**The density and volume per atom of crystals of space group P6_3/mmc**

Below you will find 11 crystals of space group P6_3/mmc. Their density and volume per atom were calculated with SevenNet-l3i5+D3(BJ), and SevenNet 0.13.0 was the program used. Strictly speaking, the mean atomic mass is not a result of these calculations but a value that follows from the formula.

```
crystal	mean atomic mass (u)	density (g/cm³)	volume per atom (Å³)
GaCuO2	41	6.197	11.07
NaLiCO3	15	2.090	11.91
Na2CO3	18	2.410	12.17
CuScO2	35	4.593	12.70
ScN	29	3.711	13.19
WS2	83	7.835	17.52
Rb3Cr2Cl9	49	3.025	26.64
Rb3W2Cl9	67	4.187	26.72
Rb3Mo2Cl9	55	3.342	27.24
Rb2S	68	3.461	32.46
CsCdBr3	97	4.652	34.62
```

The largest volume per atom belongs to CsCdBr3, at 34.62 Å³. At the other end sits GaCuO2, whose volume per atom of 11.07 Å³ is the smallest in the table. As a general pattern, the volume per atom tends to be larger where the mean atomic mass is higher. Some crystals may not follow it. Looking closely, WS2 and Rb3Mo2Cl9 do not fit the pattern. The mean atomic mass is 83 u for WS2 and 55 u for Rb3Mo2Cl9, while the volume per atom is 17.52 Å³ for WS2 and 27.24 Å³ for Rb3Mo2Cl9, so the volume per atom of WS2 is smaller. Another counterexample comes from GaCuO2 and Na2CO3. If you look at the mean atomic mass, GaCuO2 has the higher value (41 u against 18 u). Now look at the volume per atom. Here GaCuO2 has 11.07 Å³ and Na2CO3 has 12.17 Å³, so the volume per atom of GaCuO2 is smaller than that of Na2CO3. If we average separately, the 4 crystals that contain oxygen reach a mean volume per atom of 11.96 Å³, and the rest reach 25.48 Å³.